**Calculated band gaps of crystals that contain tantalum**

For 6 crystals that contain tantalum, the band gaps were calculated with PBEsol+U using SIESTA, and the results are collected in the table below. Structural relaxation was carried out separately, using LDA, before the properties were calculated. Note on the mean atomic mass: it follows from the composition and is not an output of the calculations.

```
crystal    structure  band gap (eV)  mean atomic mass (u)
Li2TaVO6          R3           2.57                 34.18
Li2TaNbO6         R3           3.46                 38.37
Li2TaSbO6         R3           3.11                 41.26
TaVO5             Pm           0.75                 44.56
TaNbO5            Pm           1.67                 50.55
TaSbO5            Pm           1.20                 54.67
```

Sorting the table by mean atomic mass shows the band gap generally decreasing, with some exceptions. For Li2TaNbO6 and Li2TaVO6 the pattern is reversed: Li2TaNbO6 has the higher mean atomic mass (38.37 u vs 34.18 u) but the larger band gap (3.46 eV vs 2.57 eV).

The calculations cannot confirm that all of these crystals can be made. Some have so far been described only on paper.